### Calculated band gaps of crystals that contain oxygen

Calculations with r2SCAN in VASP gave the band gaps of 12 crystals that contain oxygen. The table below shows the results. The calculations used structures relaxed beforehand with PBEsol. The mean atomic mass depends only on the formula. The calculations do not affect it.

| crystal | structure | band gap (eV) | mean atomic mass (u) |
|---|---|---|---|
| TaAsSe2O2 | Cmmm | 0.0 | 74 |
| WO3 | Pbcm | 1.5 | 58 |
| HfNb2WO8 | Pmmm | 0.0 | 56 |
| HfTiO4 | Pmmm | 2.3 | 48 |
| BaSrO4 | Pmn2_1 | 2.9 | 48 |
| TiSn3O8 | Pmmm | 1.4 | 44 |
| K2Na2Br2O | I4/mmm | 1.6 | 43 |
| LiAl4Ag3O8 | C2 | 1.7 | 35 |
| SnSiO4 | Cmmm | 2.9 | 35 |
| ZrSiGe2O8 | C2/m | 2.9 | 33 |
| CaCdC2O6 | R-3 | 4.3 | 27 |
| SiCO4 | I4_1md | 5.8 | 17 |

The 3 crystals that contain silicon have a mean band gap of 3.9 eV. The others have a mean of 1.7 eV. The table shows a tendency. The larger the band gap, the lower the mean atomic mass, in most cases. The tendency does not hold for BaSrO4 and LiAl4Ag3O8. The band gap of BaSrO4 is larger: 2.9 eV against 1.7 eV. But its mean atomic mass is higher: 48 u against 35 u.